The following table contains calculated lattice parameter a, bulk modulus, minimum optical phonon frequency and shear modulus for 19 crystals of the Cu3Au type. All calculations used PET-OMat-S and were run in UPET.

| crystal | a (Å) | bulk modulus (GPa) | min. optical phonon at Γ (cm⁻¹) | shear modulus (GPa) |
|---|---|---|---|---|
| CaSn3 | 4.7735 | 43 | -39.28 | 13 |
| Ag3Sb | 4.2885 | 77 | 78.59 | 24 |
| Ti3Sn | 4.1591 | 95 | 141.19 | 26 |
| NiAg3 | 3.9966 | 108 | 106.92 | 31 |
| Ag3Pt | 4.0840 | 122 | 107.95 | 36 |
| AuPd3 | 3.9936 | 161 | 117.22 | 38 |
| Cu3Ag | 3.7623 | 123 | 119.25 | 38 |
| Fe3Pt | 3.7381 | 133 | 132.12 | 38 |
| AuPt3 | 4.0110 | 204 | 104.14 | 38 |
| TaPd3 | 3.9742 | 198 | 96.17 | 39 |
| AlMo3 | 3.9556 | 204 | 135.70 | 45 |
| YNi3 | 3.8459 | 118 | 96.12 | 55 |
| Cu3Pd | 3.7100 | 155 | 145.27 | 56 |
| FePd3 | 3.8878 | 145 | 129.07 | 66 |
| Ni3Si | 3.4999 | 215 | 190.82 | 111 |
| PdIr3 | 3.8862 | 286 | 110.58 | 126 |
| PdRu3 | 3.8327 | 264 | 90.97 | 155 |
| HfIr3 | 3.9653 | 271 | 123.55 | 157 |
| FeIr3 | 3.8179 | 149 | 102.49 | 160 |

As a rule, though not in every case, the shear modulus is higher for crystals whose bulk modulus is higher. AuPt3 and FePd3 depart from this trend: AuPt3 has the higher bulk modulus (204 GPa against 145 GPa), yet its shear modulus is lower (38 GPa against 66 GPa). A mean shear modulus of 148 GPa is found for the 3 crystals that contain iridium, and a mean of 51 GPa for all others.

Imaginary phonon frequencies are listed here as negative numbers. Their presence shows that the structure is not stable in the form considered.